# Distance to the site's neighbours, density of states near the Fermi level and change in volume per atom for a set of point defects in crystals that contain nitrogen

Below are distance to the site's neighbours, density of states near the Fermi level and change in volume per atom of 11 point defects in crystals that contain nitrogen, calculated with PBEsol using the unnamed code.

\begin{tabular}{lrrrrr}
\hline
crystal & crystal structure & defect & mean distance to neighbours (Å) & DOS within 0.4 eV of the Fermi level (states/eV per atom) & change in volume (\%) \\
\hline
Nb4CN & P2\_1/m & 12.5\% Hf & 2.24 & 0.446 & 1.6 \\
ZrTi4N5 & R-3m & 5\% B & 2.14 & 0.374 & 0.8 \\
Ba6NO3F2 & C2/m & Cs-doped, cell of 36 atoms & 3.00 & 0.160 & 1.4 \\
Ti2N & rutile & 6.25\% Hf & 2.15 & 0.504 & 1.7 \\
WMoN2 & Pmc2\_1 & Sb-doped, cell of 32 atoms & 2.34 & 0.386 & 2.8 \\
Al4Ga3As4N3 & Imm2 & 12.5\% Si & 2.39 & 0.156 & -0.1 \\
ZrHfN & Cmmm & B-doped, cell of 24 atoms & 2.32 & 0.502 & 1.8 \\
Nb4N5 & I4/m & C-doped, cell of 36 atoms & 2.15 & 0.237 & 0.4 \\
MoN & P6\_3/mmc & 6.25\% Na & 2.24 & 0.370 & 0.2 \\
HfTaN2 & Amm2 & 8.33\% Zr & 2.25 & 0.322 & 0.1 \\
HfN & rock salt & Y-doped, cell of 32 atoms & 2.32 & 0.288 & 1.2 \\
\hline
\end{tabular}

Crystals with a larger change in volume per atom mostly have a higher density of states near the Fermi level as well. Compare Cs-doped Ba6NO3F2 with MoN with 6.25% Na. Cs-doped Ba6NO3F2 has the larger change in volume per atom, 1.4 % against 0.2 %, and still its density of states near the Fermi level of 0.160 states/eV per atom is lower than the 0.370 states/eV per atom of MoN with 6.25% Na. Sb-doped WMoN2 and Al4Ga3As4N3 with 12.5% Si mark the two ends of the range in change in volume per atom, with 2.8 % and −0.1 %.